Table of Young's modulus, formation energy, transverse speed of sound and minimum optical phonon frequency for crystals of space group C2/m that contain sulfur

The Young's modulus, formation energy, transverse speed of sound and minimum optical phonon frequency shown here for 12 crystals of space group C2/m that contain sulfur come from PET-MAD-S 1.6 calculations run in UPET 0.3.1.

| crystal | Young's modulus (GPa) | formation energy (eV/atom) | transverse speed of sound (km/s) | min. optical phonon at Γ (cm⁻¹) |
|---|---|---|---|---|
| ZrTi2SnS8 | 73.3 | -1.320 | 2.881 | 58.50 |
| Zr2TiSnS8 | 69.3 | -1.394 | 2.760 | 55.18 |
| Li2LuBiS4 | 73.2 | -1.491 | 2.347 | 61.30 |
| Sn8Se5S3 | 67.2 | -0.416 | 2.151 | -81.41 |
| HfTiPt2S8 | 59.2 | -0.989 | 1.998 | -76.80 |
| Zn3Sb2S2Cl8 | 35.0 | -0.982 | 1.960 | -73.13 |
| Sn6Te3Se2S | 58.3 | -0.336 | 1.944 | -51.53 |
| Sn6Te2Se3S | 57.0 | -0.354 | 1.927 | -89.97 |
| Sn6Te2SeS3 | 52.5 | -0.355 | 1.913 | -68.93 |
| NaCu3S2 | 45.8 | -0.532 | 1.907 | 22.11 |
| SnPbTeS | 61.7 | -0.455 | 1.891 | -31.68 |
| Pb4TeSe2S | 57.8 | -0.631 | 1.683 | 23.55 |

As a rule, a higher formation energy goes with a lower minimum optical phonon frequency in this table, though not in every case. One exception is SnPbTeS: its formation energy is higher than that of HfTiPt2S8 (-0.455 eV/atom against -0.989 eV/atom), yet its minimum optical phonon frequency is higher (-31.68 cm⁻¹ against -76.80 cm⁻¹). Formation energy averages -1.234 eV/atom among the 3 crystals that contain titanium and -0.617 eV/atom among the others. Formation energy ranges from -1.491 eV/atom for Li2LuBiS4 to -0.336 eV/atom for Sn6Te3Se2S. In the phonon table, negative frequencies stand for imaginary ones, which indicates that the structure is not stable in this form.